# Crystals that contain strontium and their density and volume per atom

Below you'll find the density and volume per atom of 13 crystals that contain strontium. Everything was calculated in VASP at the PBEsol level.

```
crystal                     density (g/cm³)  volume per atom (Å³)
SrAl2PbO6 (P4/mmm)                    6.882                  10.7
BaSrFeH6 (F-43m)                      4.350                  12.2
BaSr2Ru3O9 (P4/mmm)                   6.891                  12.2
Sr2ScAsO6 (P4/mmm)                    5.307                  12.2
SrCuPbO4 (I4mm)                       7.893                  12.7
SrPbO3 (P3m1)                         7.692                  14.8
Ba3SrNb2O9 (P-3m1)                    5.918                  15.5
SrAu2Ge2 (I4/mmm)                     9.925                  21.0
Sr2BBrN2 (R-3m)                       3.832                  21.2
SrClF (half-Heusler)                  3.513                  22.4
Sr3CaIn2Pd4 (P1)                      6.550                  24.3
Sr2InCdHg4 (R-3m)                     9.880                  25.3
CsSrCl3 (cubic perovskite)            3.066                  35.4
```

Of all the crystals listed, SrAu2Ge2 comes out with the highest density, 9.925 g/cm³, while CsSrCl3 has the lowest, 3.066 g/cm³. If you try to line up volume per atom against density here, no pattern really shows up. Density is the mean atomic mass divided by the volume per atom. With mass in u and volume in Å³, multiply by 1.6605 to get g/cm³.